The table below lists the transverse speed of sound, Poisson's ratio, volume per atom and longitudinal speed of sound of 11 crystals of space group C2, calculated with SevenNet-0 in SevenNet.

<table>
<tr><th>crystal</th><th>transverse speed of sound (km/s)</th><th>Poisson's ratio</th><th>volume per atom (Å³)</th><th>longitudinal speed of sound (km/s)</th></tr>
<tr><td>SnC2O6</td><td>2.4</td><td>0.3615</td><td>10.42</td><td>5.23</td></tr>
<tr><td>Mg2Ge2As3P</td><td>2.1</td><td>0.3594</td><td>24.72</td><td>4.40</td></tr>
<tr><td>Li2Ga2TeO3</td><td>2.0</td><td>0.3420</td><td>17.97</td><td>4.18</td></tr>
<tr><td>Nb4AsP3</td><td>3.0</td><td>0.3339</td><td>16.70</td><td>6.10</td></tr>
<tr><td>Li2Ga2TeSe3</td><td>1.7</td><td>0.3234</td><td>25.65</td><td>3.29</td></tr>
<tr><td>Li2Ga2TeS3</td><td>2.1</td><td>0.3157</td><td>22.64</td><td>3.98</td></tr>
<tr><td>LuScSi2O7</td><td>3.7</td><td>0.3085</td><td>12.24</td><td>7.02</td></tr>
<tr><td>Zr2Hf2TiAlN6</td><td>3.7</td><td>0.3068</td><td>11.24</td><td>7.01</td></tr>
<tr><td>Ge2Se3S</td><td>1.4</td><td>0.2673</td><td>28.39</td><td>2.55</td></tr>
<tr><td>Al3GaCd2S8</td><td>2.5</td><td>0.2645</td><td>23.45</td><td>4.42</td></tr>
<tr><td>AlB2BiO6</td><td>2.0</td><td>0.2539</td><td>14.73</td><td>3.43</td></tr>
</table>

Of the crystals in the table, 3 contain lithium. Their mean transverse speed of sound is 1.9 km/s, against 2.6 km/s for the others. A higher longitudinal speed of sound mostly goes with a higher transverse speed of sound in this table. The trend does not hold for every pair. SnC2O6 has the higher longitudinal speed of sound (5.23 km/s against 4.42 km/s), yet its transverse speed of sound is lower than that of Al3GaCd2S8 (2.4 km/s against 2.5 km/s).